Here the calculated shear modulus and transverse speed of sound are shown for 20 crystals of three elements. The values come from LDA calculations carried out in VASP 6.6.1.

| crystal | structure | shear modulus (GPa) | transverse speed of sound (km/s) |
|---|---|---|---|
| LiCo2Si | Heusler | 131 | 4.462 |
| VAlO4 | Cmcm | 73 | 4.402 |
| MgP2O6 | C2/m | 52 | 4.097 |
| LiZnP | half-Heusler | 59 | 3.900 |
| BaSnO3 | cubic perovskite | 103 | 3.734 |
| MnCo2Ge | Heusler | 105 | 3.364 |
| BaPbO3 | cubic perovskite | 72 | 2.912 |
| PtIrSi2 | Pmn2_1 | 109 | 2.908 |
| Ga3As2N | P3m1 | 41 | 2.702 |
| Y4As2S3 | P-6m2 | 33 | 2.676 |
| Zn4SO7 | F-43m | 35 | 2.643 |
| LuYO3 | P3m1 | 58 | 2.629 |
| Zn3TeS2 | P3m1 | 32 | 2.514 |
| LiAlAg2 | Heusler | 40 | 2.368 |
| In4As3P | P-43m | 28 | 2.261 |
| Y3Mg2Tl | P-3m1 | 28 | 2.234 |
| HfRhBi | half-Heusler | 58 | 2.117 |
| CsYTe2 | R-3m | 19 | 1.862 |
| AlTlSe2 | I4/mcm | 19 | 1.694 |
| Cs2TeCl6 | Fm-3m | 10 | 1.573 |

As a general tendency, the shear modulus and the transverse speed of sound rise together: crystals whose shear modulus is higher usually have a higher transverse speed of sound. Y4As2S3 and HfRhBi are one counterexample. The shear modulus of HfRhBi (58 GPa) is higher than that of Y4As2S3 (33 GPa), but the transverse speed of sound of HfRhBi (2.117 km/s) is lower than that of Y4As2S3 (2.676 km/s).

For LiZnP the shear modulus is 59 GPa, and for HfRhBi it is 58 GPa, which is almost the same. The transverse speed of sound, on the other hand, is 3.900 km/s for LiZnP and 2.117 km/s for HfRhBi. Taken together, the 3 crystals in the table that contain tellurium have a mean transverse speed of sound of 1.983 km/s. For the other crystals, the mean is 3.006 km/s. Of the crystals in the table, LiCo2Si has the highest transverse speed of sound, at 4.462 km/s, and Cs2TeCl6 has the lowest, at 1.573 km/s.